The table below gives the shear modulus and bulk modulus of 16 crystals of two elements, calculated with EAM in LAMMPS 22 Jul 2025.

```
crystal           shear modulus (GPa)  bulk modulus (GPa)
Al7Ag (P-6m2)                    25.8                88.0
TiAu8 (I4/mmm)                   26.2               156.2
Ag5Au3 (Pm)                      32.5               115.5
Fe3Pd (P-3m1)                    41.8               125.3
FePd (NiAs type)                 46.6               160.1
FePt9 (P-6m2)                    60.5               260.1
Co2Cu (C2/m)                     61.8               155.8
CoPt (Imm2)                      66.7               233.3
Ni5Pt (C2/m)                     77.2               202.4
TaMo2 (P4/mmm)                   99.7               234.5
TiMo3 (R-3m)                    101.4               213.1
FeMo3 (Fm-3m)                   104.9               206.1
Ti2W5 (Fmmm)                    106.2               221.2
AgMo7 (Im-3m)                   108.2               216.4
TaMo7 (C2/m)                    117.2               258.3
WMo3 (P4/mmm)                   131.9               295.2
```

Of all entries, Al7Ag shows the lowest bulk modulus, 88.0 GPa, while WMo3 shows the highest, 295.2 GPa. As a rule, the shear modulus is higher where the bulk modulus is higher, though the trend is not strict. Compare FePt9 with FeMo3: the bulk modulus is 260.1 GPa for FePt9 and 206.1 GPa for FeMo3, so FePt9 has the higher bulk modulus. Its shear modulus, however, is lower, 60.5 GPa against 104.9 GPa. A further case is CoPt compared with TiMo3. Although CoPt has the higher bulk modulus (233.3 GPa versus 213.1 GPa), its shear modulus is lower, at 66.7 GPa versus 101.4 GPa. Of the crystals listed, 3 contain silver. Their mean bulk modulus is 140.0 GPa, compared with 209.4 GPa for the others.